### Results for crystals of four elements, density of states near the Fermi level and density

I calculated the density of states near the Fermi level and density of 11 crystals of four elements with PBEsol in VASP. The results are in the table. The mean atomic mass in the table is not a calculated result. It follows from the formula.

\begin{tabular}{lrrrr}
\hline
crystal & structure & mean atomic mass (u) & DOS within 0.2 eV of the Fermi level (states/eV per atom) & density (g/cm³) \\
\hline
In2B2AsP3 & Pmm2 & 52.39 & 0.085 & 4.803 \\
Zn2CdSnO4 & P3m1 & 53.23 & 0.099 & 6.172 \\
Lu2YAlO6 & P4/mmm & 56.18 & 0.788 & 6.710 \\
TiTaAl3Co3 & Pmm2 & 60.82 & 0.929 & 7.624 \\
Zr2ZnNiGe2 & Immm & 75.30 & 0.409 & 7.796 \\
PtGe3Te2Se2 & C2/m & 103.26 & 0.435 & 7.813 \\
Zr2Mo2CN & I-4m2 & 66.73 & 0.786 & 7.860 \\
LiAl2CuPd4 & R-3m & 68.77 & 0.412 & 8.575 \\
ZrTa2SiC2 & P-3m1 & 84.21 & 0.596 & 10.375 \\
AlAg2Pt2As & P4mm & 117.97 & 0.546 & 11.629 \\
Hf2WMo2C5 & R-3m & 79.28 & 0.424 & 12.038 \\
\hline
\end{tabular}

- On the whole, the density is higher where the mean atomic mass is higher.
- Not every pair follows the tendency. Zr2ZnNiGe2 has a higher mean atomic mass than Zr2Mo2CN (75.30 u against 66.73 u), yet its density of 7.796 g/cm³ is lower than the 7.860 g/cm³ of Zr2Mo2CN.
- Split the table by whether the crystals contain carbon: the 3 that do average 10.091 g/cm³ in density, the others 7.640 g/cm³.